Computed band gaps for a set of crystals of space group R3m that contain selenium

The following table gives the band gaps of 6 crystals of space group R3m that contain selenium, as calculated in Quantum ESPRESSO 7.5 with PBEsol+D3(BJ). The structures used here come from an earlier relaxation with PBE+D3(BJ). The mean atomic mass column follows from the chemical formula and does not depend on the calculations.

```
crystal,mean atomic mass (u),band gap (eV)
Ga2TeSe,87,0.277
GaIn3Se2S2,80,0.495
Sb2Te2Se,116,0.170
InSbTe2Se,114,0.000
GaInSe2,86,0.262
InSe,97,0.193
```

The band gap and the mean atomic mass mostly move in opposite directions. A crystal with a larger band gap usually has a lower mean atomic mass. Compare Ga2TeSe and GaInSe2: the band gap is larger for Ga2TeSe (0.277 eV as opposed to 0.262 eV), yet the mean atomic mass of Ga2TeSe is higher, at 87 u against 86 u. Of the crystals in the table, 3 contain gallium. Their mean band gap is 0.345 eV, while the remaining crystals average 0.121 eV. Of the crystals in the table, GaIn3Se2S2 has the largest band gap, at 0.495 eV, and InSbTe2Se has the smallest, at 0.000 eV. The band gaps from PBEsol+D3(BJ) are usually below the measured values.